What follows is a table of lattice parameter c, density and mean nearest-neighbour distance for 11 crystals with the hcp structure, computed with SCAN in VASP 6.6.1.

| crystal | c (Å) | density (g/cm³) | mean nearest-neighbour distance (Å) |
|---|---|---|---|
| Fe | 3.82 | 9.526 | 2.3697 |
| Co | 4.00 | 9.372 | 2.4522 |
| Ni | 4.06 | 9.375 | 2.4315 |
| Cu | 4.11 | 9.389 | 2.5121 |
| Rh | 4.32 | 12.628 | 2.6613 |
| Ti | 4.61 | 4.653 | 2.8568 |
| Hf | 4.98 | 13.786 | 3.0848 |
| Zn | 5.03 | 7.508 | 2.5774 |
| Sc | 5.18 | 2.991 | 3.2281 |
| Lu | 5.34 | 10.396 | 3.3398 |
| Y | 5.69 | 4.441 | 3.5489 |

For Fe the lattice parameter c is 3.82 Å, the smallest in the set, whereas Y reaches 5.69 Å, the largest. There is a tendency for mean nearest-neighbour distance and lattice parameter c to rise together: where the mean nearest-neighbour distance is larger, the lattice parameter c is usually larger too. Compare Ti with Zn: Ti has the larger mean nearest-neighbour distance, 2.8568 Å against 2.5774 Å, while its lattice parameter c of 4.61 Å is smaller than the 5.03 Å of Zn.